# Calculated shear modulus, elastic constant C11 and mean nearest-neighbour distance for crystals that contain lead

Here are 17 crystals that contain lead. The shear modulus, elastic constant C11 and mean nearest-neighbour distance in each row come from PBE calculations run in CP2K.

```
crystal,shear modulus (GPa),C11 (GPa),mean nearest-neighbour distance (Å)
SiPbC2 (P6_3mc),100.2,277,1.9782
ZrTiPb2O6 (P4/mmm),84.9,278,2.1640
ScPb2SbO6 (Fm-3m),68.1,245,2.2115
Sn2PbC3 (P3m1),77.0,222,2.2283
Si2Ge2PbC (P3m1),51.0,150,2.2315
Ba2HfPbO6 (Fm-3m),81.0,239,2.2769
CaPbF4 (R-3m),27.0,98,2.4373
GePb2C (R3m),20.7,75,2.4750
LaNi2PbS6 (Fm-3m),13.1,111,2.4797
LiPbP (P4_2/mmc),9.5,67,2.5609
HfNiPb (half-Heusler),73.8,225,2.7045
CdPtPb (P4/nmm),16.0,98,2.8756
Li2AlPb (P4/mmm),16.9,63,2.9461
Sn3PbS4 (R-3m),31.9,94,2.9467
CdPbTeS (R3m),16.1,75,2.9479
Pb7Se3S4 (R-3m),30.0,88,3.0365
LaSnPb2 (P4/mmm),19.3,66,3.4985
```

Crystals with a higher elastic constant C11 mostly have a higher shear modulus too. Compare LaNi2PbS6 and GePb2C. The elastic constant C11 of LaNi2PbS6 is higher, 111 GPa against 75 GPa, but its shear modulus is lower: 13.1 GPa against 20.7 GPa.

Another pair that does not fit is CdPtPb and LaSnPb2. With 98 GPa against 66 GPa, CdPtPb has the higher elastic constant C11. Its shear modulus, however, is lower: 16.0 GPa for CdPtPb against 19.3 GPa for LaSnPb2. Mean shear modulus: 78.0 GPa for the 3 crystals that contain oxygen, 35.9 GPa for all others.